We use GPAW 26.7.0 to calculate, with PBEsol, the density, volume per atom and formation energy of 13 crystals of space group Pmm2 that contain tin. The table collects the results. We obtain the mean atomic mass from the formula alone, not from the calculations.

```
crystal      density (g/cm³)  volume per atom (Å³)  mean atomic mass (u)  formation energy (eV/atom)
V2SiSnH2                6.26                  11.1                  41.8                       -0.15
Ni6MoSn                 9.88                  11.9                  70.9                       -0.14
AlCu6Sn                 8.42                  13.0                  65.9                       -0.10
GeSn2C5                 5.25                  14.6                  46.3                        0.71
Ni6Sn2BiSb              9.86                  15.5                  92.0                       -0.13
Si3Ge4Sn3C2             5.25                  19.9                  62.9                        0.39
GaGe2Sn                 6.79                  20.4                  83.4                        0.12
CuAgSn2                 8.17                  20.8                 102.2                        0.13
Si4Ge6SnPb              5.07                  23.8                  72.8                        0.09
In2Au2SnSb              9.87                  24.2                 144.0                       -0.16
CdSn3TeS3               5.86                  24.5                  86.5                       -0.38
Au2SnBi2Sb             10.90                  26.7                 175.4                       -0.06
Ge5Sn7                  5.60                  29.5                  99.5                        0.04
```

Crystals with a higher mean atomic mass mostly have a larger volume per atom as well. Ni6Sn2BiSb and Si4Ge6SnPb break the tendency. The mean atomic mass is higher for Ni6Sn2BiSb (92.0 u, against 72.8 u), while the volume per atom is smaller for Ni6Sn2BiSb (15.5 Å³, against 23.8 Å³). We find the largest volume per atom for Ge5Sn7, at 29.5 Å³, and the smallest volume per atom for V2SiSnH2, at 11.1 Å³.